This entry collects 8 point defects in crystals that contain chlorine. For each one, the change in volume per atom, maximum atomic spin moment and distance to the site's neighbours were calculated with LDA, and the runs were done in VASP.

| crystal | crystal structure | defect | change in volume (%) | max. spin moment of an atom (μB) | mean distance to neighbours (Å) |
|---|---|---|---|---|---|
| CsCl | Cmmm | 12.5% S, −3% biaxial strain in the (110) plane | 0.450 | 0.5 | 3.6352 |
| BaCaCl2F2 | P4mm | 25% S | 0.993 | 0.4 | 3.3103 |
| K2BrCl | R-3m | 25% Se | 2.438 | 0.5 | 3.1637 |
| Sr2Cu3Cl2O4 | I4/mmm | Br-doped, cell of 33 atoms | 1.373 | 0.2 | 3.0717 |
| CaLi6Cl8 | Fm-3m | Pb-doped, cell of 30 atoms | 11.437 | 0.3 | 2.9789 |
| LiAgCl2 | I4_1/amd | Ni-doped, cell of 32 atoms | −1.716 | 0.8 | 2.5159 |
| Cs2TeCl6 | Fm-3m | Mo-doped, cell of 36 atoms | −1.448 | 1.5 | 2.3600 |
| CaClF | P4/nmm | 25% O, +0.75% biaxial strain in the (001) plane | −0.261 | 0.5 | 2.2684 |

Of all entries, Mo-doped Cs2TeCl6 has the largest maximum atomic spin moment (1.5 μB) and Br-doped Sr2Cu3Cl2O4 has the smallest maximum atomic spin moment (0.2 μB). The maximum atomic spin moment mostly runs against the change in volume per atom. Crystals whose change in volume per atom is larger generally show a smaller maximum atomic spin moment. The trend does not hold for K2BrCl with 25% Se compared with BaCaCl2F2 with 25% S. Although K2BrCl with 25% Se has the larger change in volume per atom, 2.438 % against 0.993 %, its maximum atomic spin moment of 0.5 μB is larger than the 0.4 μB of BaCaCl2F2 with 25% S.